**Longitudinal speed of sound and elastic constant C12 of crystals that contain iridium: calculated values**

The following table gives calculated values of the longitudinal speed of sound and elastic constant C12 for 14 crystals that contain iridium. All calculations were carried out with PET-OMat-S in UPET 0.3.1.

```
crystal              longitudinal speed of sound (km/s)  C12 (GPa)
IrSb3 (Im-3)                                       4.37      52.19
KIrS2 (P-3m1)                                      4.55      41.76
Fe2Ir7 (P-31m)                                     4.26      −8.26
Co2NiIr (R-3m)                                     5.31     130.83
Mn2Ir7 (P-31m)                                     4.89     122.38
NiIr (P-3m1)                                       5.00     181.62
TiAlIr (P3m1)                                      4.87      63.13
Ni2CuIr3 (P3m1)                                    4.88     175.14
HfIr2 (cubic Laves)                                4.50     199.49
HgIr3N (Pm-3m)                                     4.00     203.24
TaVIr2 (P4/mmm)                                    4.97     139.93
Ti2IrSi2 (P4/mbm)                                  6.42     156.06
Al3Co2Ir (P4/mmm)                                  6.19     142.81
Mn2PdIr (P4/mmm)                                   4.37     116.02
```

No clear relation between the longitudinal speed of sound and the elastic constant C12 appeared in this table. Of all the crystals listed, Ti2IrSi2 had the highest longitudinal speed of sound and HgIr3N the lowest.